The table lists 9 crystals of space group Cmmm that contain oxygen together with their band gap, formation energy and mean nearest-neighbour distance. All values were calculated with PBE in the unnamed code. We should expect the band gaps from PBE to be somewhat small. They are usually below the measured ones.

```
crystal      band gap (eV)  formation energy (eV/atom)  mean nearest-neighbour distance (Å)
VTeO                   0.0                       -1.15                                 2.21
MoTeO6                 0.7                       -1.29                                 1.91
SrCa2Ni3O6             0.0                       -1.79                                 2.06
Ba4MgZr5O15            2.8                       -3.12                                 2.24
NaLaZr2O6              2.7                       -3.13                                 2.19
ScTaO4                 2.6                       -3.14                                 2.01
Ba4CaZr5O15            3.2                       -3.25                                 2.27
BaSrZr2O6              3.2                       -3.27                                 2.24
Ba4SrZr5O15            3.2                       -3.27                                 2.28
```

- Compare the columns for formation energy and band gap. Where the formation energy is higher, the band gap is mostly smaller.
- Not every pair fits. Compare Ba4MgZr5O15 (formation energy -3.12 eV/atom, band gap 2.8 eV) with ScTaO4 (formation energy -3.14 eV/atom, band gap 2.6 eV). The formation energy is higher for Ba4MgZr5O15, and yet the band gap is larger.
- The 5 crystals that contain zirconium have a mean formation energy of -3.21 eV/atom. For the rest, the mean is -1.84 eV/atom.
- Down the group, the formation energy decreases at every step: Ba4MgZr5O15 -3.12 eV/atom, Ba4CaZr5O15 -3.25 eV/atom, Ba4SrZr5O15 -3.27 eV/atom.